We calculated the minimum direct gaps of 10 crystals that contain tin with optB88-vdW, using SIESTA. The results are summarized in the table. Structural relaxation was done beforehand, with PBEsol. The mean atomic mass is not a result of the calculations. It follows directly from the formula.

| crystal | structure | mean atomic mass (u) | minimum direct gap (eV) |
|---|---|---|---|
| Sn3N4 | Fd-3m | 58.9 | 0.5 |
| TlSn2SbO6 | Amm2 | 66.0 | 1.2 |
| Si2GeSn3N8 | Pm | 42.6 | 1.3 |
| CsSnI2Cl | Pmmm | 108.2 | 1.8 |
| Ba2TiSnO6 | Amm2 | 53.7 | 2.4 |
| Na6WSnO8 | P2 | 35.5 | 2.6 |
| Hf3SnO8 | P-4m2 | 65.2 | 2.6 |
| Mg2SiSnN4 | I-4 | 31.4 | 2.7 |
| MgSnO3 | R-3 | 38.2 | 2.9 |
| Sn2Bi2O7 | Fd-3m | 69.8 | 3.0 |

In this table, the mean atomic mass and the minimum direct gap show no clear relation to each other. The 6 crystals that contain oxygen have a mean minimum direct gap of 2.5 eV, while the others have a mean of 1.6 eV. The mean atomic mass of TlSn2SbO6, 66.0 u, is close to the 65.2 u of Hf3SnO8. Their values of the minimum direct gap are well apart, 1.2 eV and 2.6 eV.